Overview of the calculated outward shift of the neighbours and defect formation energy of silicon vacancies

For 9 silicon vacancies, the outward shift of the neighbours and defect formation energy were calculated with PET-OMat-S. The calculations were performed with UPET, and the results are collected in the table.

```
crystal,crystal structure,defect,mean outward shift of neighbours (Å),defect formation energy (eV)
SiGe6,R-3m,"Si vacancy, cell of 55 atoms",-0.532,2.158
VSi2,P6_422,"Si vacancy, cell of 26 atoms",-0.019,2.109
CoNiSi4,R-3m,"Si vacancy (4-fold site), cell of 23 atoms",-0.001,1.788
Co3NiSi8,Pmmm,"Si vacancy (next to 2 Co and 2 Ni), cell of 23 atoms",-0.145,1.782
Ba5Si3,P4/ncc,"Si vacancy (next to 1 Si), cell of 31 atoms",0.034,1.338
TiSi2,Fddd,"Si vacancy, cell of 35 atoms",-0.015,1.291
Si,I4_1/amd,"Si vacancy, cell of 31 atoms",0.068,0.893
Si2GeC,P6_3mc,"Si vacancy (3-fold site), cell of 31 atoms",0.079,-0.381
Si3GeSnC3,R3m,"Si vacancy (site 3 of 3), cell of 31 atoms",0.085,-0.411
```

The defect formation energy is highest for the Si vacancy in SiGe6 (2.158 eV) and lowest for the Si vacancy in Si3GeSnC3 (-0.411 eV). Where the outward shift of the neighbours is larger, the defect formation energy is mostly lower. One deviation from the trend is found when the Si vacancy in VSi2 is compared with the Si vacancy in Co3NiSi8: with a larger outward shift of the neighbours (-0.019 Å against -0.145 Å), the Si vacancy in VSi2 nevertheless has a defect formation energy that is higher (2.109 eV against 1.782 eV). A mean defect formation energy of 0.455 eV is obtained for the 3 crystals that contain germanium, compared with 1.534 eV for the rest.